For 14 crystals of space group P2/m that contain nitrogen, the lattice parameter a, band gap, lattice parameter b and density listed here were calculated with r2SCAN+rVV10, using VASP.

```
crystal    a (Å)  band gap (eV)  b (Å)  density (g/cm³)
YAl2InN4    5.35          1.978  3.142            6.006
YScAlInN4   5.45          1.852  3.238            5.909
YAlGa2N4    5.27          1.425  3.139            6.146
YSc2InN4    5.65          1.185  3.290            5.808
Y6ScInN8    5.92          0.875  3.409            6.002
YAlIn2N4    5.57          0.759  3.287            6.876
Y6ScGaN8    5.89          0.723  3.366            5.819
Y6ScAlN8    5.84          0.573  3.358            5.552
Zr3Hf3CN5   5.61          0.000  3.224           10.374
TiTa2NbN4   5.32          0.000  3.080           11.166
Hf3Mo3CN5   5.43          0.000  3.138           11.458
HfTa2NbN4   5.43          0.000  3.127           13.200
Ti2TaNbN4   5.28          0.000  3.044            8.707
ZrTa2NbN4   5.43          0.000  3.141           11.397
```

With 5.92 Å, Y6ScInN8 has the largest lattice parameter a in the table, and YAlGa2N4 has the smallest, at 5.27 Å. Crystals with a larger lattice parameter a mostly have a larger lattice parameter b as well. Against this tendency, TiTa2NbN4 has a larger lattice parameter a than YAlGa2N4 (5.32 Å against 5.27 Å) but a smaller lattice parameter b (3.080 Å against 3.139 Å). Down the series Y6ScAlN8 5.84 Å, Y6ScGaN8 5.89 Å, Y6ScInN8 5.92 Å, the lattice parameter a rises at each step.